### Calculated formation energy, density and lattice parameter a of crystals of space group Im-3m that contain cobalt

For this exercise, the formation energy, density and lattice parameter a of 9 crystals of space group Im-3m that contain cobalt were calculated with MACE-MPA-0, using MACE 0.3.16, and collected in the table below.

```
crystal    formation energy (eV/atom)  density (g/cm³)   a (Å)
Zr4Co7Ge6                       −0.60             8.12  7.9172
Hf4Co7Ge6                       −0.59            10.78  7.8360
Ti3AlCo4                        −0.47             6.63  5.8826
Ga4Co3Ir                        −0.29            10.59  5.8782
Fe7Co                           −0.01             7.89  5.7416
Mn5Co3                          −0.02             7.95  5.7351
Mn3AlCo4                        −0.20             7.53  5.7346
Fe5Co3                          −0.05             8.09  5.7201
Ga4Co                           −0.20             6.65  5.5268
```

On the whole, the lattice parameter a was smaller where the formation energy was higher. One exception was Fe7Co. Its formation energy of −0.01 eV/atom was higher than the −0.20 eV/atom of Ga4Co, but its lattice parameter a of 5.7416 Å was larger than the 5.5268 Å of Ga4Co. Reading down the column, we found the largest lattice parameter a for Zr4Co7Ge6 (7.9172 Å) and the smallest lattice parameter a for Ga4Co (5.5268 Å).